**Films that contain cobalt and their density of states near the Fermi level and work function**

Here we have 15 films that contain cobalt, and for each one the table lists the density of states near the Fermi level and work function, which we calculated with r2SCAN+rVV10 in VASP. The structures weren't relaxed again. They had been relaxed with PBEsol before.

```json
[
  {"crystal": "ThCo(001)", "crystal structure": "–", "film": "8 Å, Co at the surface", "DOS within 0.2 eV of the Fermi level (states/eV per atom)": 0.87, "work function (eV)": 3.42},
  {"crystal": "Fe3CoNi(001)", "crystal structure": "–", "film": "13 Å, Co at the surface", "DOS within 0.2 eV of the Fermi level (states/eV per atom)": 0.70, "work function (eV)": 4.16},
  {"crystal": "Hf2Al3Co5(110)", "crystal structure": "–", "film": "10 Å, Hf at the surface", "DOS within 0.2 eV of the Fermi level (states/eV per atom)": 0.76, "work function (eV)": 4.31},
  {"crystal": "YCo2Ge2(100)", "crystal structure": "I4/mmm", "film": "7.8 Å", "DOS within 0.2 eV of the Fermi level (states/eV per atom)": 0.77, "work function (eV)": 4.35},
  {"crystal": "CoNi(11-20)", "crystal structure": "R-3m", "film": "7.3 Å", "DOS within 0.2 eV of the Fermi level (states/eV per atom)": 1.01, "work function (eV)": 4.39},
  {"crystal": "CoSn(10-10)", "crystal structure": "P6/mmm", "film": "15.1 Å", "DOS within 0.2 eV of the Fermi level (states/eV per atom)": 0.68, "work function (eV)": 4.40},
  {"crystal": "TiAlCoCu(110)", "crystal structure": "P4mm", "film": "9.9 Å", "DOS within 0.2 eV of the Fermi level (states/eV per atom)": 0.66, "work function (eV)": 4.42},
  {"crystal": "CoSn2(101)", "crystal structure": "I4/mcm", "film": "10.2 Å", "DOS within 0.2 eV of the Fermi level (states/eV per atom)": 0.67, "work function (eV)": 4.45},
  {"crystal": "AlCoCuW(110)", "crystal structure": "P4mm", "film": "3.9 Å", "DOS within 0.2 eV of the Fermi level (states/eV per atom)": 0.64, "work function (eV)": 4.48},
  {"crystal": "CoAg2Sn2(11-20)", "crystal structure": "P-6m2", "film": "8.8 Å", "DOS within 0.2 eV of the Fermi level (states/eV per atom)": 0.58, "work function (eV)": 4.53},
  {"crystal": "MnCdCoSi(110)", "crystal structure": "P4mm", "film": "7.8 Å", "DOS within 0.2 eV of the Fermi level (states/eV per atom)": 0.62, "work function (eV)": 4.56},
  {"crystal": "CoPtO2(11-20)", "crystal structure": "R-3m", "film": "8.4 Å", "DOS within 0.2 eV of the Fermi level (states/eV per atom)": 0.38, "work function (eV)": 4.74},
  {"crystal": "Ti2Al3Co5(110)", "crystal structure": "–", "film": "10 Å, Ti at the surface", "DOS within 0.2 eV of the Fermi level (states/eV per atom)": 0.94, "work function (eV)": 4.89},
  {"crystal": "AlCo(110)", "crystal structure": "–", "film": "10 Å, Al at the surface", "DOS within 0.2 eV of the Fermi level (states/eV per atom)": 0.54, "work function (eV)": 5.00},
  {"crystal": "CoNiSi4(100)", "crystal structure": "C2/m", "film": "18.5 Å", "DOS within 0.2 eV of the Fermi level (states/eV per atom)": 0.18, "work function (eV)": 5.12}
]
```

Among these crystals, CoNiSi4(100) has the largest work function, 5.12 eV, while ThCo(001) has the smallest, 3.42 eV. Now compare density of states near the Fermi level with work function: crystals with a higher density of states near the Fermi level mostly have a smaller work function. Against the trend, Ti2Al3Co5(110) has a higher density of states near the Fermi level than TiAlCoCu(110), 0.94 states/eV per atom against 0.66 states/eV per atom, and a work function that is larger, 4.89 eV against 4.42 eV.